On the outward shift of the neighbours, maximum shift of a host atom and maximum gap near the Fermi level of point defects in crystals that contain selenium

Calculations with GFN1-xTB in tblite 0.8.0 yield the outward shift of the neighbours, maximum shift of a host atom and maximum gap near the Fermi level for 15 point defects in crystals that contain selenium. These values make up the table.

\begin{tabular}{lrrrrr}
\hline
crystal & crystal structure & defect & mean outward shift of neighbours (Å) & max. shift of a host atom (Å) & max. gap near the Fermi level (eV) \\
\hline
ZrSe2 & CdI2 type & Zr vacancy, +0.75\% biaxial strain in the (0001) plane, cell of 26 atoms & 0.0 & 0.94 & 0.40 \\
PtSe2 & – & Se vacancy, sheet, cell of 35 atoms & -0.2 & 0.30 & 0.66 \\
W3MoSe4S4 & Pm & Se vacancy (site 1 of 4), cell of 23 atoms & -0.1 & 0.19 & 0.43 \\
W2MoSe2S4 & Cm & Se vacancy (next to 1 Mo and 2 W), cell of 26 atoms & -0.1 & 0.18 & 0.93 \\
W4Se7S & P3m1 & Se vacancy (site 3 of 7), cell of 35 atoms & -0.1 & 0.18 & 0.44 \\
WMoSe2S2 & P3m1 & S vacancy (next to 3 Mo), cell of 23 atoms & -0.1 & 0.16 & 0.45 \\
W4Se3S5 & P3m1 & Se vacancy (site 3 of 3), cell of 35 atoms & -0.1 & 0.16 & 0.79 \\
W2SeS3 & P3m1 & Se-on-W antisite (next to 3 S and 3 Se), cell of 24 atoms & 0.0 & 0.11 & 0.59 \\
ZrSeS & Imma & S vacancy, cell of 23 atoms & -0.1 & 0.09 & 0.25 \\
Mo3Se2S4 & – & S-on-Se antisite, sheet, cell of 36 atoms & 0.0 & 0.04 & 1.27 \\
WMo3Se8 & P-6m2 & W-on-Mo antisite (site 1 of 2), cell of 36 atoms & 0.0 & 0.04 & 0.96 \\
W2Mo2Se5S3 & P3m1 & W-on-Mo antisite (next to 3 S and 3 Se), cell of 36 atoms & 0.0 & 0.04 & 0.74 \\
WSeS & P-6m2 & Se-on-S antisite, cell of 24 atoms & 0.0 & 0.02 & 1.41 \\
W2Mo2Se7S & Cm & S-on-Se antisite (site 5 of 7), cell of 24 atoms & 0.0 & 0.02 & 1.14 \\
W5Se4S6 & Cm & Se-on-S antisite (site 4 of 6), cell of 30 atoms & 0.0 & 0.02 & 1.49 \\
\hline
\end{tabular}

The maximum gap near the Fermi level ranges from 0.25 eV for the S vacancy in ZrSeS to 1.49 eV for the Se-on-S antisite in W5Se4S6. Where the maximum shift of a host atom is larger, the maximum gap near the Fermi level is usually smaller. Compare the Se vacancy in PtSe2 with the S vacancy in ZrSeS. The maximum shift of a host atom is 0.30 Å for the Se vacancy in PtSe2 and 0.09 Å for the S vacancy in ZrSeS. The maximum gap near the Fermi level, however, is 0.66 eV for the Se vacancy in PtSe2 and 0.25 eV for the S vacancy in ZrSeS, so it is larger for the Se vacancy in PtSe2.